Calculated effective electron mass, mean nearest-neighbour distance and band gap of crystals that contain magnesium

The following table lists 7 crystals that contain magnesium together with their effective electron mass, mean nearest-neighbour distance and band gap, values that were obtained from r2SCAN calculations carried out in the unnamed code. It should be kept in mind that the mean atomic mass is determined by the formula and is not an outcome of the calculations.

```
crystal         structure  mean atomic mass (u)  electron mass (mₑ)  mean nearest-neighbour distance (Å)  band gap (eV)
Mg2Cd2HgTe3Se2         C2                   101                0.14                               2.6700          1.382
Mg2Cd2HgSe5            C2                    87                0.15                               2.5988          1.478
Mg4ZnCd2O7             Cm                    36                0.28                               2.0927          1.866
MgGePN               P3m1                    35                0.32                               2.0159          1.673
Ca2MgS3                Cc                    33                0.35                               2.5458          4.037
MgGeN2             Pna2_1                    31                0.26                               1.9104          3.348
MgSiO3                R3c                    20                0.44                               1.8036          6.443
```

There is a general tendency for the effective electron mass to increase along with the band gap: a larger band gap usually goes together with a larger effective electron mass. The comparison between MgGeN2 and MgGePN does not fit this picture. The band gap of MgGeN2 is 3.348 eV, larger than the 1.673 eV of MgGePN, but the effective electron mass of MgGeN2 is smaller, at 0.26 mₑ compared with 0.32 mₑ.